The table below lists the band gaps of 14 crystals of three elements, calculated with G0W0@PBE in VASP. Before these calculations, all structures had been relaxed with rev-vdW-DF2. The mean atomic mass column is taken from the formula rather than from the calculations.

| crystal | structure | band gap (eV) | mean atomic mass (u) |
|---|---|---|---|
| Ga2Ge2O5 | P-3m1 | 1.06 | 40.5 |
| Ge2IN | Pmn2_1 | 1.17 | 71.5 |
| Ga2Cd2O5 | P-3m1 | 1.61 | 49.4 |
| WMo3Se8 | Pmm2 | 1.16 | 92.0 |
| Ge4Se3S | Pmm2 | 0.68 | 69.9 |
| AlB2N3 | Cm | 4.57 | 15.1 |
| GeSnS2 | Pmc2_1 | 1.17 | 63.9 |
| MoTeSe | P6_3mc | 0.96 | 100.8 |
| GePbO2 | Cmc2_1 | 1.86 | 78.0 |
| TiGeO3 | R-3 | 2.69 | 33.7 |
| Sn3PbO4 | Cm | 1.67 | 78.4 |
| Zr3Se5S | P3m1 | 0.86 | 77.8 |
| WMoSe4 | Pmma | 1.23 | 99.3 |
| In2Ge2O5 | P-3m1 | 0.58 | 50.5 |

Within this set, knowing the mean atomic mass of a crystal says little about its band gap.